Crystals of space group I4/mmm: elastic constant C33, elastic constant C13, density and elastic constant C12

Here we look at 7 crystals of space group I4/mmm. For each one, r2SCAN calculations in VASP gave the elastic constant C33, elastic constant C13, density and elastic constant C12 shown in the table.

```
crystal  C33 (GPa)  C13 (GPa)  density (g/cm³)  C12 (GPa)
NbSi2          414        102             5.60        136
HfTaGe         337         99            13.14        176
V2Sn           244        113             7.77        135
SrC2           186         15             3.23         32
CaCu2S2        155         50             4.60         28
Bi2TeO2        108         47             9.41         68
Ca4Bi2O         87         27             5.31         24
```

Compare the elastic constant C12 and density columns: a higher elastic constant C12 tends to go with a higher density. Not every pair follows this. For NbSi2 and Bi2TeO2 the elastic constant C12 is 136 GPa and 68 GPa, and the density is 5.60 g/cm³ and 9.41 g/cm³, so NbSi2 has the higher elastic constant C12 but the lower density. Among these crystals, SrC2 has the lowest density (3.23 g/cm³) and HfTaGe the highest (13.14 g/cm³).